Calculated band gap, ionisation energy and electron affinity of films that contain germanium

For 12 films that contain germanium, we calculated the band gap, ionisation energy and electron affinity with r2SCAN+rVV10 in VASP, and the results are collected in the table below. All calculations were performed on structures relaxed beforehand with PBE.

```json
[
  {"crystal": "ZrGeO4(100)", "crystal structure": "I-4m2", "film": "7.7 Å", "band gap (eV)": 3.2, "ionisation energy (eV)": 6.941, "electron affinity (eV)": 3.7},
  {"crystal": "SiGe3(10-10)", "crystal structure": "P6_3mc", "film": "13.9 Å, H-capped", "band gap (eV)": 0.8, "ionisation energy (eV)": 4.521, "electron affinity (eV)": 3.7},
  {"crystal": "Ge2N2O(110)", "crystal structure": "Imm2", "film": "11.8 Å", "band gap (eV)": 2.1, "ionisation energy (eV)": 7.130, "electron affinity (eV)": 5.1},
  {"crystal": "GeSn(110)", "crystal structure": "zinc blende", "film": "8.8 Å, H-capped", "band gap (eV)": 0.9, "ionisation energy (eV)": 4.688, "electron affinity (eV)": 3.8},
  {"crystal": "TiGe2O6(001)", "crystal structure": "C2", "film": "17.6 Å", "band gap (eV)": 4.5, "ionisation energy (eV)": 8.529, "electron affinity (eV)": 4.1},
  {"crystal": "Ge2Sb2Te5(010)", "crystal structure": "Cm", "film": "12.2 Å", "band gap (eV)": 0.6, "ionisation energy (eV)": 4.705, "electron affinity (eV)": 4.1},
  {"crystal": "Ge3Sn(11-20)", "crystal structure": "R3m", "film": "4.2 Å, H-capped", "band gap (eV)": 1.8, "ionisation energy (eV)": 5.123, "electron affinity (eV)": 3.3},
  {"crystal": "SiGe5(11-20)", "crystal structure": "P3m1", "film": "8.1 Å, H-capped", "band gap (eV)": 1.3, "ionisation energy (eV)": 4.677, "electron affinity (eV)": 3.4},
  {"crystal": "GeSnTeSe(11-20)", "crystal structure": "R3m", "film": "19.1 Å", "band gap (eV)": 0.6, "ionisation energy (eV)": 4.789, "electron affinity (eV)": 4.2},
  {"crystal": "GeSnO4(010)", "crystal structure": "Cmmm", "film": "10.0 Å", "band gap (eV)": 1.2, "ionisation energy (eV)": 7.531, "electron affinity (eV)": 6.3},
  {"crystal": "GeSnS2(010)", "crystal structure": "Cm", "film": "7.9 Å", "band gap (eV)": 1.2, "ionisation energy (eV)": 5.000, "electron affinity (eV)": 3.8},
  {"crystal": "GeO2(0001)", "crystal structure": "P3_121", "film": "7.7 Å", "band gap (eV)": 3.0, "ionisation energy (eV)": 8.655, "electron affinity (eV)": 5.6}
]
```

Of the crystals in the table, 5 contain oxygen. Their mean band gap is 2.8 eV, whereas that of the others is 1.0 eV. There is a clear tendency for the band gap to be larger in crystals whose ionisation energy is higher. Exceptions do occur. GeSnTeSe(11-20) has a higher ionisation energy than SiGe5(11-20) (4.789 eV against 4.677 eV), yet its band gap is smaller (0.6 eV against 1.3 eV).